Below are 6 films with (10-10) faces that contain nitrogen with their mean nearest-neighbour distance and surface energy, all computed at the PET-OMat-S level using UPET.

| crystal | crystal structure | film | mean nearest-neighbour distance (Å) | surface energy (J/m²) |
|---|---|---|---|---|
| MgSiN2(10-10) | R-3m | 4.9 Å | 1.76 | 1.84 |
| AlN(10-10) | wurtzite | 13.5 Å | 1.86 | 2.17 |
| AlGa5N6(10-10) | P31m | 9.6 Å | 1.90 | 1.69 |
| Ta2NbN3(10-10) | P-62c | 9.0 Å | 2.04 | 2.69 |
| Zr2NbN3(10-10) | P-3m1 | 5.5 Å | 2.10 | 2.18 |
| TaW2N3(10-10) | P-62m | 17.3 Å | 2.17 | 1.83 |

No clear link between mean nearest-neighbour distance and surface energy appears in these data. In this set, the surface energy is highest for Ta2NbN3(10-10) (2.69 J/m²) and lowest for AlGa5N6(10-10) (1.69 J/m²).